Results for crystals that contain germanium: volume per atom and density

This table gives the volume per atom and density of 9 crystals that contain germanium as calculated with PET-OMat-S in UPET. The column of mean atomic mass comes from the formula, not from the calculations.

| crystal | structure | volume per atom (Å³) | mean atomic mass (u) | density (g/cm³) |
|---|---|---|---|---|
| NiPdGe | Pmn2_1 | 13.84 | 79.2 | 9.510 |
| ZnCo2Ge | Heusler | 11.84 | 64.0 | 8.969 |
| Co2MoGe | Heusler | 12.72 | 71.6 | 9.347 |
| GeSnSe2 | R-3m | 25.20 | 87.3 | 5.754 |
| Si4GeSn7C4 | Cm | 18.96 | 66.5 | 5.824 |
| BaAg2Ge2 | I4/mmm | 23.66 | 99.7 | 6.995 |
| ZnGeN2 | Pmn2_1 | 11.97 | 41.5 | 5.758 |
| Si4Ge5Pb2C | P3m1 | 22.83 | 75.2 | 5.467 |
| ScGeSbS4 | I-4m2 | 22.25 | 52.5 | 3.918 |

The largest volume per atom in this set belongs to GeSnSe2 (25.20 Å³) and the smallest to ZnCo2Ge (11.84 Å³). As a rule, where the volume per atom is larger, the mean atomic mass is higher too. The volume per atom of ScGeSbS4 is larger than that of Co2MoGe, 22.25 Å³ compared with 12.72 Å³, and still its mean atomic mass is lower: 52.5 u for ScGeSbS4, 71.6 u for Co2MoGe.